Electron affinity, minimum direct gap and ionisation energy computed for a set of films with (010) faces

We calculated the electron affinity, minimum direct gap and ionisation energy of 20 films with (010) faces with r2SCAN. The runs were done in VASP. The table below collects the results.

| crystal | crystal structure | film | electron affinity (eV) | minimum direct gap (eV) | ionisation energy (eV) |
|---|---|---|---|---|---|
| Cu2SnS3(010) | Cc | 17.5 Å | 4.77 | 0.24 | 5.008 |
| LaTaO4(010) | P2/c | 5.7 Å | 2.20 | 4.90 | 7.098 |
| SiGe3(010) | Imm2 | 6.5 Å, H-capped | 3.52 | 1.16 | 4.641 |
| GaIn2AsP2(010) | Imm2 | 18.4 Å | 4.00 | 1.16 | 5.168 |
| In3AsPN(010) | Cm | 8.1 Å | 4.24 | 1.17 | 5.321 |
| AlB3P2N2(010) | Cm | 6.1 Å | 3.77 | 1.45 | 4.979 |
| La3LuO6(010) | Cm | 7.7 Å | 0.98 | 3.24 | 4.224 |
| Al2SiGeO7(010) | Cm | 3.9 Å | 4.16 | 1.81 | 5.968 |
| AlGa3P2N2(010) | Cm | 7.0 Å | 3.63 | 2.01 | 5.635 |
| AlGaAsP(010) | Cm | 5.9 Å | 4.93 | 0.70 | 5.625 |
| LiHC2O2(010) | P-1 | 14.1 Å | 3.20 | 3.44 | 6.607 |
| Lu2Se3(010) | Immm | 8.3 Å | 3.74 | 2.01 | 5.628 |
| YScO3(010) | P2_1/m | 5.6 Å | 1.16 | 3.74 | 4.688 |
| KSeCN(010) | Pbcm | 6.7 Å | 1.61 | 4.36 | 5.968 |
| MgGeP2(010) | Pna2_1 | 12.2 Å | 4.02 | 1.90 | 5.697 |
| CaH2(010) | Pnma | 8.9 Å | 0.93 | 3.91 | 4.691 |
| Al4SbAs3(010) | Cm | 8.2 Å | 4.13 | 1.61 | 5.488 |
| ZrHfO4(010) | Pmmn | 3.6 Å | 2.25 | 4.24 | 6.421 |
| Li5AlO4(010) | Pmmn | 6.4 Å | 1.40 | 3.61 | 4.995 |
| Al3Sb2As(010) | Imm2 | 12.7 Å | 4.18 | 1.38 | 5.141 |

At 4.90 eV, LaTaO4(010) shows the largest minimum direct gap of the set. Cu2SnS3(010) shows the smallest, with 0.24 eV. A larger electron affinity usually goes with a smaller minimum direct gap in this set. Al2SiGeO7(010) and SiGe3(010) run against this trend. Al2SiGeO7(010) has the larger electron affinity (4.16 eV against 3.52 eV). Yet its minimum direct gap is larger (1.81 eV against 1.16 eV).